For each of the 13 crystals with the hcp structure below, the Fermi velocity and density of states near the Fermi level were calculated with LDA, using FLEUR. The geometries come from an earlier relaxation with PBEsol.

```
crystal  mean Fermi velocity (×10⁵ m/s)  DOS within 0.2 eV of the Fermi level (states/eV per atom)
Tl                                 11.4                                                      0.432
Pd                                  2.5                                                      2.303
Lu                                  3.3                                                      1.604
Tc                                  5.1                                                      1.079
Cu                                 10.0                                                      0.322
Ta                                  5.1                                                      1.260
Au                                 12.8                                                      0.300
Al                                 15.2                                                      0.411
W                                   5.3                                                      1.010
In                                 13.3                                                      0.467
K                                   7.8                                                      0.742
Sb                                 11.0                                                      0.672
Pb                                 10.4                                                      0.550
```

The density of states near the Fermi level and the Fermi velocity tend to move in opposite directions across the table. Compare In and Cu: the Fermi velocity is higher for In (13.3 ×10⁵ m/s as opposed to 10.0 ×10⁵ m/s), yet the density of states near the Fermi level of In is higher, at 0.467 states/eV per atom against 0.322 states/eV per atom. In terms of Fermi velocity, Al comes top with 15.2 ×10⁵ m/s and Pd bottom with 2.5 ×10⁵ m/s.